### Crystals that contain tellurium compared by Poisson's ratio and mean nearest-neighbour distance

Below are the Poisson's ratio and mean nearest-neighbour distance of 12 crystals that contain tellurium. All values come from PBEsol+D3 calculations run in SIESTA.

| crystal | structure | Poisson's ratio | mean nearest-neighbour distance (Å) |
|---|---|---|---|
| Cd4TeSe3 | P-43m | 0.390 | 2.65 |
| Cd4TeS3 | P3m1 | 0.409 | 2.52 |
| GaIn3Te4 | P3m1 | 0.260 | 2.74 |
| AsPTe3 | P2/m | 0.252 | 2.81 |
| Zn3Te2Se | P3m1 | 0.338 | 2.53 |
| Mg2HgTe2Se | I-4m2 | 0.386 | 2.69 |
| Ga4TeSe2S | P3m1 | 0.246 | 2.46 |
| ZnCdTe2 | R3m | 0.352 | 2.68 |
| InTe | P6_3/mmc | 0.278 | 2.80 |
| Zn2TeSe | Pmn2_1 | 0.344 | 2.48 |
| Cd2HgTe2Se | I-4m2 | 0.386 | 2.72 |
| MgHgTeSe | Pmm2 | 0.390 | 2.65 |

Of all the crystals listed, Cd4TeS3 has the highest Poisson's ratio at 0.409, while Ga4TeSe2S has the lowest at 0.246. The Poisson's ratio and the mean nearest-neighbour distance appear unrelated in this table, at least in any clear way. If we take only the 4 crystals that contain cadmium, the mean Poisson's ratio is 0.384. For the rest it is 0.312.

One limit to keep in mind: calculations of this kind do not show whether a crystal can be made, and some of these exist only on paper.